Overview of effective electron mass and effective hole mass in crystals of space group P3m1 that contain arsenic

This page collects the effective electron mass and effective hole mass of 11 crystals of space group P3m1 that contain arsenic, as calculated with mBJ in VASP. The geometries used here come from an earlier relaxation with PBEsol. The column for mean atomic mass is derived from the formula alone and is not a calculated result.

| crystal | mean atomic mass (u) | electron mass (mₑ) | hole mass (mₑ) |
|---|---|---|---|
| Ga3As2P | 65.0 | 0.15 | 0.2 |
| In3As2P | 87.5 | 0.07 | 0.2 |
| Al3SbAsP | 51.4 | 0.38 | 0.3 |
| B3SbAsP | 43.3 | 0.33 | 0.3 |
| GaAl3As4 | 56.3 | 0.16 | 0.3 |
| Al2SbAs | 62.7 | 0.16 | 0.3 |
| AlGaInAs3 | 72.7 | 0.10 | 0.2 |
| Al3AsP2 | 36.3 | 0.37 | 0.4 |
| Al3As2P | 43.6 | 0.36 | 0.3 |
| AlGaSbAs | 73.3 | 0.19 | 0.2 |
| Al2AsP | 40.0 | 0.35 | 0.4 |

The effective electron mass is largest for Al3SbAsP and smallest for In3As2P, at 0.38 mₑ and 0.07 mₑ respectively. A larger effective electron mass tends to go with a lower mean atomic mass, although not in every case. Comparing Al3SbAsP and Al2AsP shows an exception. The effective electron mass is larger for Al3SbAsP (0.38 mₑ) than for Al2AsP (0.35 mₑ). The mean atomic mass, however, is higher for Al3SbAsP (51.4 u) than for Al2AsP (40.0 u). The mean effective electron mass is 0.15 mₑ for the 4 crystals that contain gallium and 0.29 mₑ for all the others. Replacing one element by the one below it in its group gives the series Al3As2P 0.36 mₑ, Ga3As2P 0.15 mₑ, In3As2P 0.07 mₑ, and the effective electron mass drops each time.